**Computed Fermi velocity, formation energy, volume per atom and density of states near the Fermi level for crystals of space group Pmm2**

For 9 crystals of space group Pmm2, the Fermi velocity, formation energy, volume per atom and density of states near the Fermi level were calculated with PBE, using CP2K. The results are given in the following table.

| crystal | mean Fermi velocity (×10⁵ m/s) | formation energy (eV/atom) | volume per atom (Å³) | DOS within 0.2 eV of the Fermi level (states/eV per atom) |
|---|---|---|---|---|
| NiIrSi2 | 5.3 | −0.50 | 12.8 | 0.29 |
| CoIrSiGe | 3.7 | −0.18 | 13.5 | 0.47 |
| TiAgIrMo | 2.7 | −0.03 | 15.7 | 1.01 |
| ZrWS2 | 4.7 | −0.77 | 16.1 | 0.54 |
| ZrTaSi2 | 5.8 | −0.36 | 17.0 | 0.53 |
| Li2TiTa | 3.9 | 0.33 | 17.3 | 0.72 |
| NbSiSnC | 3.4 | 0.55 | 17.4 | 0.62 |
| ScZrTaV | 3.0 | 0.26 | 19.2 | 1.07 |
| SiSnPbC | 8.6 | 0.40 | 23.9 | 0.27 |

Among these crystals, NiIrSi2 had the smallest volume per atom (12.8 Å³) and SiSnPbC the largest (23.9 Å³). A tendency was apparent for the formation energy to be higher in crystals whose volume per atom was larger. An exception to this tendency was ZrWS2: its volume per atom was larger than that of CoIrSiGe (16.1 Å³ against 13.5 Å³), yet its formation energy was lower (−0.77 eV/atom against −0.18 eV/atom).